The table lists the elastic constant C11 and band gap of 6 crystals of three elements, all calculated with PBEsol in GPAW 26.7.0. Calculations with PBEsol usually yield band gaps smaller than those found by measurement.

```
crystal                C11 (GPa)  band gap (eV)
NiRuSi (half-Heusler)      225.0            0.0
AlGaCu (half-Heusler)      147.2            0.0
Ca3GeSe4 (Pm-3m)           129.2            0.7
LuCdSn (half-Heusler)       71.5            0.0
K4HI3 (P4/mmm)              19.9            3.1
Cs2SnBr6 (Fm-3m)            16.9            1.3
```

Crystals with a higher elastic constant C11 tend to have a smaller band gap. Ca3GeSe4 and LuCdSn run against this trend: Ca3GeSe4 has the higher elastic constant C11 (129.2 GPa against 71.5 GPa), yet its band gap is larger, 0.7 eV against 0.0 eV.